Computed formation energy, elastic constant C44, transverse speed of sound and density for a set of crystals of three elements

Calculations with MACE-MPA-0, carried out in MACE, gave the formation energy, elastic constant C44, transverse speed of sound and density of 10 crystals of three elements shown in the table.

```
crystal            formation energy (eV/atom)  C44 (GPa)  transverse speed of sound (km/s)  density (g/cm³)
Ge5Sn2Pb3 (I-4m2)                      0.1658       17.6                              1.44            6.618
HfSn3Te8 (R-3m)                       −0.3233       10.7                              1.31            6.189
Ti2Co3Pt3 (R-3m)                      −0.5676      111.2                              3.09           12.971
ZnSiCl6 (R-3)                         −1.0038        8.9                              1.89            2.890
CoNiPd2 (P3m1)                         0.0618       50.7                              2.44           10.228
TiWSi2 (P-6m2)                        −0.2203       97.8                              2.16            8.160
PtIrW6 (P4/mmm)                        0.0191       81.4                              1.84           19.813
Y3GaO (Pm-3m)                         −1.4762       39.8                              2.82            5.591
ZrTeO (P2_13)                         −2.0664       61.3                              2.15            7.291
TiTaRu2 (Heusler)                     −0.5611       64.7                              2.23           11.790
```

On the whole, the density and the elastic constant C44 rose together: crystals whose density was higher mostly also had a higher elastic constant C44. An exception was TiTaRu2, whose density of 11.790 g/cm³ exceeded the 8.160 g/cm³ of TiWSi2, while its elastic constant C44 of 64.7 GPa was lower than the 97.8 GPa of TiWSi2. Grouping the crystals showed that the 3 that contain titanium had an average elastic constant C44 of 91.2 GPa, while the remaining ones had an average of 38.6 GPa.